Crystals with the rock-salt structure: density and lattice parameter a

Calculated density and lattice parameter a are given for 8 crystals with the rock-salt structure, using BLYP+D3 as implemented in VASP. The formula alone determines the mean atomic mass listed in the table.

```
crystal	mean atomic mass (u)	density (g/cm³)	a (Å)
LiF	13	2.82	3.939
BaS	85	4.17	6.463
YSb	105	5.73	6.250
InTe	121	6.15	6.396
TiTe	88	6.21	5.726
LaTe	133	6.36	6.530
NiO	37	6.59	4.222
CdO	64	7.60	4.823
```

Where the mean atomic mass is higher, the lattice parameter a is usually larger too. An exception is YSb, whose mean atomic mass of 105 u exceeds that of BaS (85 u), yet whose lattice parameter a (6.250 Å) is smaller than that of BaS (6.463 Å). Lattice parameters a range from 3.939 Å for LiF to 6.530 Å for LaTe.